**Results for crystals that contain iridium: product of resistivity and mean free path, density, entropy at 298 K and Debye temperature**

The following table holds calculated values of the product of resistivity and mean free path, density, entropy at 298 K and Debye temperature for 19 crystals that contain iridium. The calculations were done with PBEsol in VASP.

```
crystal    structure  resistivity × mean free path (×10⁻¹⁶ Ω m²)  density (g/cm³)  entropy at 298 K (J/(K·mol of atoms))  elastic Debye temperature (K)
SrIr2    cubic Laves                                      13.381             14.0                                  43.52                          258.3
IrSn2       fluorite                                      11.360             11.2                                  40.39                          221.5
AgIr3     Cu3Au type                                       4.962             19.4                                  39.92                          335.6
Pt3Ir     Cu3Au type                                       4.031             21.8                                  39.34                          304.7
CaIr2    cubic Laves                                      12.158             13.4                                  39.29                          291.2
PtIr          P4/mmm                                       3.947             22.1                                  38.09                          344.6
CuIr          P4/mmm                                       4.375             16.5                                  36.74                          319.1
NbIr          P4/mmm                                       5.730             15.2                                  36.12                          372.7
Pd3Ir     Cu3Au type                                       4.429             14.8                                  35.45                          352.0
IrW             Pmma                                       7.345             21.2                                  34.43                          420.1
TaIr3     Cu3Au type                                      13.137             21.4                                  34.41                          437.8
RhIr3     Cu3Au type                                       3.816             20.3                                  33.94                          457.6
RhIr          P4/mmm                                       3.639             17.8                                  32.81                          472.7
IrRu          P4/mmm                                       3.921             17.8                                  32.18                          512.8
IrMo            Pmma                                       6.680             16.5                                  31.79                          465.4
TaCo2Ir       P4/mmm                                       9.883             16.1                                  30.84                          454.4
LaIrSi3         I4mm                                      18.944              7.8                                  28.58                          385.2
Li2GaIr        F-43m                                      10.149              8.8                                  26.75                          316.4
LiAl2Ir      Heusler                                       8.415              7.8                                  24.68                          413.0
```

The Debye temperature and the entropy at 298 K broadly run in opposite directions: the crystals with a higher Debye temperature mostly have a lower entropy at 298 K. This does not hold for IrW and Li2GaIr. The Debye temperature of IrW is higher (420.1 K against 316.4 K), but its entropy at 298 K is higher, at 34.43 J/(K·mol of atoms) against 26.75 J/(K·mol of atoms). RhIr and LiAl2Ir also depart from the tendency. Of the two, the higher Debye temperature belongs to RhIr (472.7 K versus 413.0 K), whereas the entropy at 298 K of RhIr, 32.81 J/(K·mol of atoms), is higher than the 24.68 J/(K·mol of atoms) of LiAl2Ir. The entropy at 298 K is highest for SrIr2 (43.52 J/(K·mol of atoms)) and lowest for LiAl2Ir (24.68 J/(K·mol of atoms)). A clear difference in entropy at 298 K (34.43 J/(K·mol of atoms) against 24.68 J/(K·mol of atoms)) is found between IrW and LiAl2Ir, even though their Debye temperatures (420.1 K and 413.0 K) are close.